**Calculated band gap, volume per atom and density: crystals that contain tin**

Calculated band gap, volume per atom and density are given here for 10 crystals that contain tin. The method is r2SCAN+D3(BJ)-ATM, and the program is the unnamed code. Mean atomic masses come from the chemical formula alone.

| crystal | structure | mean atomic mass (u) | band gap (eV) | volume per atom (Å³) | density (g/cm³) |
|---|---|---|---|---|---|
| AuSn | NiAs type | 157.8 | 0.00 | 22.7 | 11.530 |
| Ba2TiSnO6 | Fm-3m | 53.7 | 3.44 | 13.3 | 6.700 |
| Cu2ZnSnS4 | I-42m | 54.9 | 0.37 | 19.6 | 4.661 |
| SnO2 | P3_221 | 50.2 | 2.32 | 16.0 | 5.199 |
| SrSnO3 | Pnma | 50.9 | 2.70 | 13.2 | 6.414 |
| VSnS4 | P-3m1 | 49.6 | 0.00 | 20.6 | 4.010 |
| InAu2Sn | P-6m2 | 156.9 | 0.00 | 22.2 | 11.735 |
| InAu2Sn | P-3m1 | 156.9 | 0.00 | 22.2 | 11.711 |
| SnO2 | fluorite | 50.2 | 0.89 | 10.8 | 7.736 |
| Si2SnO6 | C2 | 30.1 | 4.11 | 13.7 | 3.640 |

The volume per atom ranges from 10.8 Å³ for SnO2 (fluorite) to 22.7 Å³ for AuSn. Crystals with a larger band gap mostly have a smaller volume per atom. The rule has exceptions.

The tendency fails for Si2SnO6 and SnO2 (fluorite). The band gap is 4.11 eV for Si2SnO6 and 0.89 eV for SnO2 (fluorite). The volume per atom is 13.7 Å³ for Si2SnO6 and 10.8 Å³ for SnO2 (fluorite), so that of Si2SnO6 is larger. Averaged over the 5 crystals that contain oxygen, the volume per atom is 13.4 Å³. Averaged over the others, it is 21.5 Å³.